### Table of density of states near the Fermi level, density and volume per atom: crystals that contain antimony

Values: density of states near the Fermi level, density and volume per atom of 12 crystals that contain antimony, obtained from PBEsol calculations run in VASP.

| crystal | structure | DOS within 0.2 eV of the Fermi level (states/eV per atom) | density (g/cm³) | volume per atom (Å³) |
|---|---|---|---|---|
| MnAuSb | half-Heusler | 0.48 | 9.7 | 21.2 |
| In2Ni6BiSb | Pmm2 | 0.58 | 9.7 | 15.6 |
| InNi2CuSb | P3m1 | 0.36 | 8.9 | 15.6 |
| NiSb2 | Pnnm | 0.41 | 8.1 | 20.6 |
| Zr2CuSb3 | P-4m2 | 0.59 | 7.9 | 21.4 |
| CaHgSb | P-62m | 0.35 | 7.4 | 27.1 |
| ZrZn4Sb2As2 | P4/mmm | 0.29 | 6.3 | 21.8 |
| GaInSbN | Pm | 0.21 | 6.1 | 21.8 |
| Ga4Sb3N | P-4m2 | 0.22 | 5.9 | 23.3 |
| SrZn2SbAs | P3m1 | 0.04 | 5.7 | 24.2 |
| AlInB2Sb4 | Cm | 0.14 | 5.5 | 24.5 |
| B5Sb2N3 | R3m | 0.17 | 5.5 | 10.3 |

The density of states near the Fermi level is highest for Zr2CuSb3, at 0.59 states/eV per atom, and lowest for SrZn2SbAs, at 0.04 states/eV per atom. The density of states near the Fermi level mostly rises with the density: a higher density tends to come with a higher density of states near the Fermi level. The trend fails for MnAuSb against Zr2CuSb3. With the higher density (9.7 g/cm³ against 7.9 g/cm³), MnAuSb has the lower density of states near the Fermi level (0.48 states/eV per atom against 0.59 states/eV per atom). The 3 crystals that contain nickel average 0.45 states/eV per atom in density of states near the Fermi level, the others 0.28 states/eV per atom.